This table gives the density of states near the Fermi level and surface energy of 18 films that contain gold as calculated with r2SCAN in the unnamed code.

| crystal | crystal structure | film | DOS within 0.2 eV of the Fermi level (states/eV per atom) | surface energy (J/m²) |
|---|---|---|---|---|
| ZnGaAu(10-10) | P-62m | 12.5 Å | 0.346 | 0.904 |
| TiAu4(101) | I4/m | 16.9 Å | 0.462 | 1.540 |
| AuPd2Te6(11-20) | P-31m | 14.2 Å | 0.331 | 0.259 |
| Zr2Au(100) | I4/mmm | 5.0 Å | 1.300 | 1.881 |
| Li2Mg4CoAu(11-20) | R-3m | 11.3 Å | 0.537 | 0.992 |
| AuPt(11-20) | WC type | 12.5 Å | 0.549 | 1.424 |
| Ta8Au(001) | I4/mmm | 5.1 Å | 1.163 | 2.915 |
| Al3Ni2Au3(110) | P4mm | 6.9 Å | 0.447 | 0.976 |
| AlAu2(001) | I4/mmm | 17.4 Å | 0.258 | 1.369 |
| Al2Au(111) | antifluorite | 3.5 Å | 0.369 | 0.946 |
| CuAuSn2(11-20) | P-6m2 | 10.8 Å | 0.371 | 0.782 |
| V8Au(101) | I4/mmm | 8.7 Å | 1.323 | 2.696 |
| AuPtSn8(010) | C222 | 11.8 Å | 0.436 | 0.402 |
| InAuSn(0001) | R-3m | 22.9 Å | 0.384 | 0.420 |
| Al2In2CoAu(11-20) | R-3m | 4.2 Å | 0.597 | 1.047 |
| AuPtSn2(11-20) | P-3m1 | 8.6 Å | 0.592 | 0.922 |
| LiGaAu(110) | half-Heusler | 10.6 Å | 0.415 | 0.681 |
| Sc3AuRu2(110) | P4/mmm | 9.2 Å | 0.647 | 1.851 |

The density of states near the Fermi level and the surface energy move mostly in the same direction: a higher density of states near the Fermi level usually goes with a higher surface energy. The tendency does not hold for AuPtSn8(010) compared with AlAu2(001). With 0.436 states/eV per atom its density of states near the Fermi level is higher than the 0.258 states/eV per atom of AlAu2(001), while its surface energy of 0.402 J/m² is lower than 1.369 J/m². The highest density of states near the Fermi level in this set belongs to V8Au(101) (1.323 states/eV per atom) and the lowest to AlAu2(001) (0.258 states/eV per atom).